Each of the 13 crystals of four elements below is given with its bulk modulus, Debye temperature, Young's modulus and density. These were calculated with PET-MAD-S 1.6 in UPET 0.3.1.

| crystal | structure | bulk modulus (GPa) | elastic Debye temperature (K) | Young's modulus (GPa) | density (g/cm³) |
|---|---|---|---|---|---|
| Tl2SnAs2S6 | P-3 | 30 | 191.0 | 37.79 | 5.04 |
| Cd2Si2Sb3P | C2 | 54 | 249.8 | 67.85 | 5.07 |
| TiCu2WO6 | R-3 | 213 | 514.1 | 218.18 | 7.26 |
| Zn2Cd2SeS3 | P3m1 | 62 | 252.4 | 59.08 | 4.75 |
| Mg2Hg3Te4Se | Imm2 | 39 | 147.8 | 33.67 | 6.13 |
| Ti3TaAl2N2 | P3m1 | 148 | 591.9 | 275.39 | 6.34 |
| Al2In2SeS5 | C2 | 88 | 350.8 | 93.25 | 4.28 |
| HfNbMo2N4 | P2/m | 278 | 634.1 | 445.80 | 10.09 |
| GaInAsN | Pm | 88 | 320.7 | 103.48 | 6.03 |
| ZnGaCuSb2 | Pmmm | 62 | 154.2 | 31.31 | 6.92 |
| In4AsP2N | P-42m | 75 | 271.6 | 77.87 | 5.42 |
| CsRbGe2Cl6 | Pm | 11 | 128.8 | 11.73 | 2.90 |
| K2Ag2TeSe | P4mm | 28 | 183.1 | 35.70 | 4.90 |

Crystals with a higher density mostly have a higher bulk modulus too. An exception is Mg2Hg3Te4Se. It has a higher density than Al2In2SeS5 (6.13 g/cm³ and 4.28 g/cm³), yet a lower bulk modulus (39 GPa and 88 GPa). Of these crystals, 4 contain nitrogen. Their mean density is 6.97 g/cm³, against 5.25 g/cm³ for the others.

Whether every crystal here can be made is not shown by such calculations. Some exist only on paper.